### Mean nearest-neighbour distance and surface energy for a set of films with (100) faces

In this exercise we work with 14 films with (100) faces, whose mean nearest-neighbour distance and surface energy were computed at the MACE-MPA-0 level in MACE.

```
crystal        crystal structure    film  mean nearest-neighbour distance (Å)  surface energy (J/m²)
CaMg(100)                   Cmmm   5.9 Å                                3.296                    0.6
MoAs2(100)                  C2/m   4.0 Å                                2.580                    1.2
CaPd2Si2(100)             I4/mmm   6.2 Å                                2.558                    1.0
TiSiGe(100)                 Fdd2   6.2 Å                                2.526                    1.7
FeCoPt(100)                 Imm2   5.3 Å                                2.490                    2.0
Al2CoCu(100)              Pmn2_1   6.2 Å                                2.441                    1.4
ScIrSi3(100)                I4mm   8.1 Å                                2.437                    1.2
Cu3SbSe4(100)              I-42m  11.5 Å                                2.429                    0.5
FeCo(100)                   C2/m   4.2 Å                                2.429                    2.6
YNi2Si2(100)              I4/mmm   3.9 Å                                2.381                    1.6
Al3In2P5(100)               Imm2   4.0 Å                                2.357                    0.6
NiSi2P3(100)                Imm2   3.5 Å                                2.265                    0.6
HfSnO4(100)                 C2/m  15.8 Å                                2.068                    1.3
GaInO3(100)                 C2/m  19.4 Å                                1.927                    0.4
```

Plotted against each other, surface energy and mean nearest-neighbour distance would show no clear trend in this table.